A comparison of maximum atomic spin moment and gap between filled and empty levels across carbon-doped crystals that contain nitrogen

This section turns to 6 carbon-doped crystals that contain nitrogen, whose maximum atomic spin moment and gap between filled and empty levels were computed with LDA as implemented in CP2K and are listed in the table that follows. Structural relaxation had been performed earlier with PBE, and the resulting crystal structures were used as they were.

| crystal | crystal structure | defect | max. spin moment of an atom (μB) | gap between filled and empty levels (eV) |
|---|---|---|---|---|
| Al5GaN6 | Cm | C-doped, cell of 36 atoms | 0.54 | 0.067 |
| ScInN2 | P3m1 | C-doped, +3.6% biaxial strain in the (0001) plane, cell of 36 atoms | 0.58 | 0.165 |
| MgSiN2 | P3m1 | C-doped, cell of 36 atoms | 0.66 | 0.000 |
| Si3N4 | P6_3/m | C-doped, cell of 28 atoms | 0.70 | 0.091 |
| Si5GeN8 | Pm | C-doped, cell of 28 atoms | 0.73 | 0.419 |
| Ge3N4 | P6_3/m | C-doped, cell of 28 atoms | 0.77 | 0.263 |

In most cases, a crystal whose gap between filled and empty levels is larger than that of another also has the larger maximum atomic spin moment of the two, though some pairs depart from this pattern. C-doped Al5GaN6 runs against this tendency: its gap between filled and empty levels of 0.067 eV is larger than that of C-doped MgSiN2 (0.000 eV), yet its maximum atomic spin moment, 0.54 μB, is smaller than the 0.66 μB found for C-doped MgSiN2. Of all the crystals listed, C-doped Ge3N4 shows the largest maximum atomic spin moment (0.77 μB), while the smallest maximum atomic spin moment belongs to C-doped Al5GaN6 (0.54 μB).